# Point defects in crystals that contain titanium, with computed gap between filled and empty levels, outward shift of the neighbours and defect formation energy

For 6 point defects in crystals that contain titanium, the gap between filled and empty levels, outward shift of the neighbours and defect formation energy were calculated with PBEsol, using Quantum ESPRESSO 7.5, and the results are collected in the following table.

<table>
<tr><th>crystal</th><th>crystal structure</th><th>defect</th><th>gap between filled and empty levels (eV)</th><th>mean outward shift of neighbours (Å)</th><th>defect formation energy (eV)</th></tr>
<tr><td>TiAlIrRu</td><td>Cmm2</td><td>Ir-on-Ru antisite, +3.6% biaxial strain in the (110) plane, cell of 32 atoms</td><td>0.000</td><td>0.02</td><td>-0.070</td></tr>
<tr><td>ZrTi2Pb3O9</td><td>Cm</td><td>Zr-on-Ti antisite (5-fold site), cell of 30 atoms</td><td>2.157</td><td>0.10</td><td>-0.573</td></tr>
<tr><td>BaTiO3</td><td>P4mm</td><td>Ti vacancy, cell of 29 atoms</td><td>0.000</td><td>0.19</td><td>14.624</td></tr>
<tr><td>Zr2HfTiO8</td><td>I-4</td><td>Hf-on-Zr antisite (4-fold site), cell of 24 atoms</td><td>3.403</td><td>0.00</td><td>-0.244</td></tr>
<tr><td>SrTiO3</td><td>cubic perovskite</td><td>Sr vacancy, cell of 39 atoms</td><td>0.000</td><td>0.08</td><td>8.785</td></tr>
<tr><td>CaTiSiO5</td><td>C2/c</td><td>Ti-on-Si antisite, cell of 32 atoms</td><td>3.179</td><td>0.15</td><td>-0.116</td></tr>
</table>

If the crystals are compared pairwise, the one with the higher defect formation energy mostly has the smaller gap between filled and empty levels. The trend does not hold for the Hf-on-Zr antisite in Zr2HfTiO8 and the Zr-on-Ti antisite in ZrTi2Pb3O9: although the Hf-on-Zr antisite in Zr2HfTiO8 has the higher defect formation energy of the two (-0.244 eV against -0.573 eV), its gap between filled and empty levels of 3.403 eV is larger than the 2.157 eV of the Zr-on-Ti antisite in ZrTi2Pb3O9. The defects considered carry no charge, and the atoms added or removed are exchanged with the pure elements.